Data memo: mean nearest-neighbour distance, band gap and density of crystals of space group R-3

The table lists the mean nearest-neighbour distance, band gap and density of 15 crystals of space group R-3, calculated with LDA in CP2K 2026.2. Unlike the other columns, the mean atomic mass is fixed by the formula alone.

\begin{tabular}{lrrrr}
\hline
crystal & mean nearest-neighbour distance (Å) & band gap (eV) & mean atomic mass (u) & density (g/cm³) \\
\hline
CaCdC2O6 & 1.4888 & 3.57 & 27 & 3.9 \\
Na2MgC2O6 & 1.5369 & 4.43 & 17 & 2.9 \\
CaMgSi2O6 & 1.8415 & 5.14 & 22 & 3.3 \\
AlCoO3 & 1.8463 & 1.18 & 27 & 5.4 \\
Al3GaO6 & 1.8489 & 4.95 & 25 & 4.5 \\
ScAl3O6 & 1.8670 & 5.07 & 22 & 3.9 \\
ZnSnO3 & 2.0096 & 1.53 & 46 & 7.0 \\
NaSbO3 & 2.0537 & 2.64 & 39 & 5.0 \\
Mo6SbS8 & 2.3985 & 0.00 & 64 & 6.1 \\
Ge & 2.4441 & 0.00 & 73 & 6.1 \\
MgSiSe3 & 2.4808 & 0.66 & 58 & 4.6 \\
CrSiTe3 & 2.5066 & 0.36 & 93 & 5.9 \\
YI3 & 2.9735 & 2.45 & 117 & 5.0 \\
SbI3 & 2.9977 & 1.89 & 126 & 5.4 \\
LaI3 & 3.1283 & 2.66 & 130 & 4.8 \\
\hline
\end{tabular}

Mean band gap: 3.56 eV for the 8 crystals that contain oxygen, 1.15 eV for the rest. The band gap and the density tend to move in opposite directions. Where the band gap is larger, the density is mostly lower. ZnSnO3 departs from the tendency relative to CrSiTe3: a larger band gap (1.53 eV against 0.36 eV) with a higher density (7.0 g/cm³ against 5.9 g/cm³).

Some of these crystals exist only on paper, and calculations of this kind do not show which ones can be made.